### Data on crystals that contain thallium: net spin moment per atom and volume per atom

The values in this table are calculated net spin moment per atom and volume per atom for 20 crystals that contain thallium, obtained with PBE+U as implemented in VASP.

| crystal | net moment per atom (μB) | volume per atom (Å³) |
|---|---|---|
| VCr3Tl2O8 (R-3m) | 0.86 | 13.0 |
| Cr8TlO13 (R-3) | 1.04 | 11.4 |
| VCrTlO5 (Pmn2_1) | 0.25 | 18.4 |
| Tl2FeCoF7 (Imma) | 0.18 | 16.2 |
| VTlAg2O4 (Pmn2_1) | 0.00 | 16.6 |
| MnTl5O4 (Pmn2_1) | 0.40 | 26.1 |
| Tl2CoF5 (Cmcm) | 0.00 | 19.8 |
| CrTl4CuF8 (P4/mmm) | 0.27 | 18.3 |
| Ti7Cr2Tl2O19 (C2/m) | 0.19 | 12.6 |
| CsMnTlF6 (Imma) | 0.00 | 20.0 |
| YMnTlO4 (P4/nmm) | 0.43 | 14.4 |
| SrVTlF6 (P-31c) | 0.22 | 17.6 |
| Na3TlNi4F12 (Amm2) | 0.00 | 12.6 |
| MnTl5F9 (Pmc2_1) | 0.20 | 20.2 |
| CrTl3F6 (Fm-3m) | 0.30 | 19.4 |
| GaTl2CoF7 (Imma) | 0.00 | 16.0 |
| Mn2In3TlO8 (R3m) | 0.00 | 14.0 |
| TlFeSn2O6 (P4mm) | 0.00 | 14.9 |
| TlFeSiO4 (P2_13) | 0.00 | 18.2 |
| Na3Tl2CoO4 (Pmn2_1) | 0.40 | 19.5 |

The mean net spin moment per atom is 0.48 μB for the 6 crystals that contain chromium and 0.13 μB for the others. Here the volume per atom shows no consistent relation to the net spin moment per atom.